### Computed ionisation energy, electron affinity, surface energy and minimum direct gap of films that contain hafnium

For 7 films that contain hafnium, the ionisation energy, electron affinity, surface energy and minimum direct gap were computed with LDA in SIESTA 5.4.2. The table shows them.

| crystal | crystal structure | film | ionisation energy (eV) | electron affinity (eV) | surface energy (J/m²) | minimum direct gap (eV) |
|---|---|---|---|---|---|---|
| ZrHf3O8(010) | Cmmm | 6.9 Å | 7.70 | 4.03 | 1.1 | 3.67 |
| HfTiO4(100) | I-4m2 | 5.8 Å | 6.79 | 4.26 | 1.1 | 2.80 |
| HfWO4(100) | P4/nmm | 3.5 Å | 3.91 | 3.68 | 1.4 | 0.28 |
| HfO2(100) | P4_2/nmc | 7.1 Å | 5.98 | 2.35 | 1.5 | 3.70 |
| ZrHfO4(100) | Pmmn | 7.1 Å | 5.90 | 2.50 | 1.5 | 3.47 |
| HfSiO4(110) | I4_1/amd | 7.0 Å | 8.04 | 3.75 | 1.8 | 4.29 |
| HfSO(001) | P2_13 | 11.3 Å | 5.15 | 3.20 | 1.9 | 2.08 |

On the whole, the ionisation energy is higher where the minimum direct gap is larger. HfO2(100) and ZrHf3O8(010) go against this. The minimum direct gap of HfO2(100) is larger (3.70 eV against 3.67 eV), but its ionisation energy is lower (5.98 eV against 7.70 eV). ZrHf3O8(010) and HfO2(100) show that a similar minimum direct gap need not mean a similar ionisation energy: 3.67 eV and 3.70 eV, but 7.70 eV and 5.98 eV.